Below are calculated values of minimum direct gap and density for 14 crystals that contain strontium. All calculations used r2SCAN in VASP.

| crystal | minimum direct gap (eV) | density (g/cm³) |
|---|---|---|
| SrHf2SnO6 (Amm2) | 3.82 | 7.81 |
| SrBiO3 (P2_1/c) | 1.39 | 7.35 |
| SrCaHf2O6 (P4/mmm) | 4.66 | 7.06 |
| Sr2TaInO6 (P2_1/c) | 4.86 | 6.98 |
| Sr2TaAlO6 (Fm-3m) | 4.11 | 6.72 |
| Sr2TiPbO6 (P4/mmm) | 1.47 | 6.43 |
| Sr2InSbO6 (P4/mmm) | 2.24 | 6.14 |
| Ba2SrSO6 (Fm-3m) | 4.20 | 5.93 |
| SrSc2HfO6 (R32) | 3.49 | 5.92 |
| Sr4Nb2O9 (P-3m1) | 3.53 | 4.90 |
| SrBi2S6 (P-31m) | 0.38 | 4.57 |
| SrCaTi2O6 (Imm2) | 2.64 | 4.56 |
| BaSrP2O6 (Cm) | 1.09 | 4.08 |
| CsSrBr3 (Pnma) | 5.06 | 3.89 |

Of all entries, SrHf2SnO6 has the highest density (7.81 g/cm³). The lowest belongs to CsSrBr3 (3.89 g/cm³). In this table, the minimum direct gap and the density show no clear relation. The 3 crystals that contain hafnium have a mean density of 6.93 g/cm³. The others average 5.60 g/cm³.

Whether all listed crystals can be made is not established by these calculations. Some are known only on paper.